This table covers 16 crystals of two elements. It shows the Fermi velocity and density of states near the Fermi level of each. The values were computed with LDA, using FLEUR. All structures had been relaxed with r2SCAN before this step.

```json
[
  {"crystal": "TaP", "structure": "WC type", "mean Fermi velocity (×10⁵ m/s)": 3.67, "DOS within 0.2 eV of the Fermi level (states/eV per atom)": 0.2},
  {"crystal": "CuAg", "structure": "P4/nmm", "mean Fermi velocity (×10⁵ m/s)": 10.79, "DOS within 0.2 eV of the Fermi level (states/eV per atom)": 0.3},
  {"crystal": "Mg2Ni", "structure": "antifluorite", "mean Fermi velocity (×10⁵ m/s)": 7.70, "DOS within 0.2 eV of the Fermi level (states/eV per atom)": 0.4},
  {"crystal": "MoP", "structure": "WC type", "mean Fermi velocity (×10⁵ m/s)": 6.00, "DOS within 0.2 eV of the Fermi level (states/eV per atom)": 0.4},
  {"crystal": "WMo", "structure": "Imma", "mean Fermi velocity (×10⁵ m/s)": 7.17, "DOS within 0.2 eV of the Fermi level (states/eV per atom)": 0.5},
  {"crystal": "YRh", "structure": "CsCl type", "mean Fermi velocity (×10⁵ m/s)": 4.66, "DOS within 0.2 eV of the Fermi level (states/eV per atom)": 0.6},
  {"crystal": "NbMo", "structure": "Cmmm", "mean Fermi velocity (×10⁵ m/s)": 7.56, "DOS within 0.2 eV of the Fermi level (states/eV per atom)": 0.6},
  {"crystal": "AlPt3", "structure": "Cu3Au type", "mean Fermi velocity (×10⁵ m/s)": 3.84, "DOS within 0.2 eV of the Fermi level (states/eV per atom)": 0.7},
  {"crystal": "NiAg2", "structure": "Immm", "mean Fermi velocity (×10⁵ m/s)": 4.19, "DOS within 0.2 eV of the Fermi level (states/eV per atom)": 0.7},
  {"crystal": "TaAs", "structure": "rock salt", "mean Fermi velocity (×10⁵ m/s)": 6.09, "DOS within 0.2 eV of the Fermi level (states/eV per atom)": 0.8},
  {"crystal": "Zr2Zn", "structure": "I4/mmm", "mean Fermi velocity (×10⁵ m/s)": 3.21, "DOS within 0.2 eV of the Fermi level (states/eV per atom)": 1.1},
  {"crystal": "ThAu", "structure": "Cmcm", "mean Fermi velocity (×10⁵ m/s)": 3.09, "DOS within 0.2 eV of the Fermi level (states/eV per atom)": 1.1},
  {"crystal": "CuPt3", "structure": "I4/mmm", "mean Fermi velocity (×10⁵ m/s)": 2.57, "DOS within 0.2 eV of the Fermi level (states/eV per atom)": 1.3},
  {"crystal": "ScTa", "structure": "P-3m1", "mean Fermi velocity (×10⁵ m/s)": 2.15, "DOS within 0.2 eV of the Fermi level (states/eV per atom)": 1.3},
  {"crystal": "TaW3", "structure": "Cu3Au type", "mean Fermi velocity (×10⁵ m/s)": 3.69, "DOS within 0.2 eV of the Fermi level (states/eV per atom)": 1.4},
  {"crystal": "YSe", "structure": "wurtzite", "mean Fermi velocity (×10⁵ m/s)": 1.62, "DOS within 0.2 eV of the Fermi level (states/eV per atom)": 1.8}
]
```

The Fermi velocity mostly falls as the density of states near the Fermi level grows. A few crystals may break this pattern. Compare TaAs with TaP. The density of states near the Fermi level is higher for TaAs, at 0.8 states/eV per atom against 0.2 states/eV per atom. The Fermi velocity of TaAs, 6.09 ×10⁵ m/s, is nevertheless higher than that of TaP, 3.67 ×10⁵ m/s. NbMo and MoP are also an exception. NbMo has the higher density of states near the Fermi level, with 0.6 states/eV per atom against 0.4 states/eV per atom. Yet its Fermi velocity is higher, with 7.56 ×10⁵ m/s against 6.00 ×10⁵ m/s. The highest Fermi velocity belongs to CuAg, with 10.79 ×10⁵ m/s. The lowest belongs to YSe, with 1.62 ×10⁵ m/s.